# Calculated elastic constant C44 and elastic constant C33 of crystals that contain magnesium

Calculations with PET-OMat-S+D3(BJ) in UPET give the elastic constant C44 and elastic constant C33 listed below for 10 crystals that contain magnesium.

| crystal | C44 (GPa) | C33 (GPa) |
|---|---|---|
| Mg2SiSnN4 (I-4) | 121 | 182.3 |
| MgO (wurtzite) | 60 | 110.6 |
| MgZn2CdSe2S2 (P3m1) | 18 | 110.1 |
| Mg3As2 (P-3m1) | 31 | 88.3 |
| MgCdSe2 (R3m) | 13 | 77.5 |
| MgZn2Cd2Te5 (R3m) | 12 | 74.3 |
| MgCd2Te2Se (P3m1) | 11 | 66.9 |
| MgCd2Te3 (I-4m2) | 16 | 45.0 |
| MgBr2 (CdI2 type) | 5 | 33.9 |
| Mg2AsCl (R3m) | 11 | 25.0 |

Crystals with a higher elastic constant C44 tend to have a higher elastic constant C33 as well. The tendency does not hold for every pair. For MgCd2Te3, the elastic constant C44 is higher than for MgZn2Cd2Te5 (16 GPa and 12 GPa), but the elastic constant C33 is lower (45.0 GPa and 74.3 GPa).

The highest elastic constant C44 in the table belongs to Mg2SiSnN4, at 121 GPa, and the lowest to MgBr2, at 5 GPa. The 5 crystals that contain cadmium have a mean elastic constant C44 of 14 GPa, while the others have a mean of 46 GPa.